The table below lists the ionisation energy, band gap and electron affinity of 6 sheets that contain magnesium, all calculated with r2SCAN+rVV10 in VASP 6.6.1. Before these calculations, the crystal structures were relaxed with PBE+D3(BJ).

| crystal | form | ionisation energy (eV) | band gap (eV) | electron affinity (eV) |
|---|---|---|---|---|
| Mg4H2O5 | 2 layers | 3.9 | 3.298 | 0.586 |
| Mg2BrCl3 | single layer | 8.2 | 6.470 | 1.772 |
| MgCl2 | 4 layers | 8.4 | 6.501 | 1.931 |
| MgPbO2 | 2 layers | 4.5 | 2.584 | 1.960 |
| MgSn2O3 | single layer | 5.2 | 2.644 | 2.518 |
| MgCdCl4 | single layer | 8.3 | 4.898 | 3.396 |

Crystals with a larger band gap tend to have a higher ionisation energy as well, though there are exceptions. Exceptions exist. Take Mg4H2O5: its band gap, 3.298 eV, is larger than that of MgPbO2, 2.584 eV. Yet its ionisation energy, 3.9 eV, is lower than that of MgPbO2, 4.5 eV. At the top end of the band gap range sits MgCl2 with 6.501 eV, and at the bottom end sits MgPbO2 with 2.584 eV.